Table of maximum gap near the Fermi level and maximum shift of a host atom for point defects in crystals that contain oxygen

Here you will find 11 point defects in crystals that contain oxygen, each with its maximum gap near the Fermi level and maximum shift of a host atom as calculated in the unnamed code at the PBE level.

```
crystal	crystal structure	defect	max. gap near the Fermi level (eV)	max. shift of a host atom (Å)
Lu2TaNbO8	P2	Ta-on-Lu antisite (site 1 of 2), cell of 24 atoms	3.30	0.36
BaTi2PbO6	Imm2	Ti vacancy, cell of 29 atoms	1.28	0.98
ZnAlInO4	R3m	In-on-Al antisite, cell of 49 atoms	1.63	0.23
Cu2O	Pn-3m	Cu vacancy, cell of 23 atoms	0.56	0.08
MgCoO2	Pmn2_1	Co vacancy, cell of 31 atoms	0.28	0.37
Zn2Al3InO8	Cm	Zn interstitial, cell of 29 atoms	1.23	0.35
ZnO	wurtzite	O vacancy, cell of 35 atoms	1.57	0.21
MgGeO3	C2/m	Ge-on-Mg antisite, cell of 30 atoms	1.60	0.22
ZrHfTi2O8	Pmm2	Zr interstitial, cell of 25 atoms	2.14	0.89
KBrO3	R3m	O vacancy, cell of 44 atoms	2.53	0.31
WMoO6	P4mm	W vacancy, cell of 31 atoms	1.47	0.29
```

The maximum gap near the Fermi level ranges from 0.28 eV for the Co vacancy in MgCoO2 up to 3.30 eV for the Ta-on-Lu antisite in Lu2TaNbO8. In this table, the maximum shift of a host atom and the maximum gap near the Fermi level show no clear relation.